# Volume per atom and lattice parameter b for a set of crystals of space group Fmmm that contain fluorine

The table below lists the volume per atom and lattice parameter b of 9 crystals of space group Fmmm that contain fluorine, calculated with PBE+U in VASP.

| crystal | volume per atom (Å³) | b (Å) |
|---|---|---|
| KNa2Co2F7 | 13.9 | 5.80 |
| RbNa2Co2F7 | 14.2 | 5.84 |
| CsNa2Co2F7 | 14.7 | 5.91 |
| K2NaCo2F7 | 14.8 | 5.80 |
| K3Co2F7 | 15.2 | 5.85 |
| Rb2NaCo2F7 | 15.6 | 5.86 |
| CsRb2Co2F7 | 16.9 | 6.02 |
| Cs2KCo2F7 | 17.3 | 6.00 |
| Cs3Co2F7 | 18.1 | 6.11 |

In most cases, a crystal with a larger lattice parameter b also has a larger volume per atom. Comparing CsNa2Co2F7 with K3Co2F7 gives a counterexample. The lattice parameter b is larger for CsNa2Co2F7 (5.91 Å against 5.85 Å), while the volume per atom is smaller (14.7 Å³ against 15.2 Å³).